Each row of the table belongs to one of 11 gallium-doped crystals and gives change in volume per atom and distance to the site's neighbours, calculated with PET-OMat-S+D3(BJ) in UPET.

| crystal | crystal structure | defect | change in volume (%) | mean distance to neighbours (Å) |
|---|---|---|---|---|
| ZnHgS2 | P3m1 | Ga-doped, cell of 36 atoms | -1.8 | 2.296 |
| Si5SnC6 | R3 | Ga-doped, cell of 48 atoms | -0.9 | 2.023 |
| Si3SnC4 | P3m1 | Ga-doped, +1.5% biaxial strain in the (0001) plane, cell of 32 atoms | -0.6 | 2.018 |
| Al3In2As5 | C2 | Ga-doped, cell of 30 atoms | 0.1 | 2.470 |
| ZnCdSi2P4 | I-4 | Ga-doped, cell of 40 atoms | 0.1 | 2.392 |
| MgZn2O3 | Cm | Ga-doped, cell of 36 atoms | 0.3 | 1.897 |
| Si2GeO6 | C2 | Ga-doped, cell of 36 atoms | 0.8 | 1.830 |
| Ti2PdPtSi2 | Pmn2_1 | Ga-doped, cell of 24 atoms | 0.8 | 2.603 |
| Si3GeO8 | Immm | Ga-doped, cell of 48 atoms | 0.9 | 1.928 |
| PtSnS4 | P2/m | Ga-doped, cell of 24 atoms | 1.0 | 2.486 |
| LiC | Immm | Ga-doped, −1.5% biaxial strain in the (100) plane, cell of 32 atoms | 2.7 | 1.811 |

With 2.603 Å, Ga-doped Ti2PdPtSi2 has the largest distance to the site's neighbours in the table, while Ga-doped LiC has the smallest, 1.811 Å. No clear link between the change in volume per atom and the distance to the site's neighbours can be seen here. A mean distance to the site's neighbours of 1.885 Å belongs to the 3 crystals that contain oxygen. For the remaining crystals it is 2.262 Å.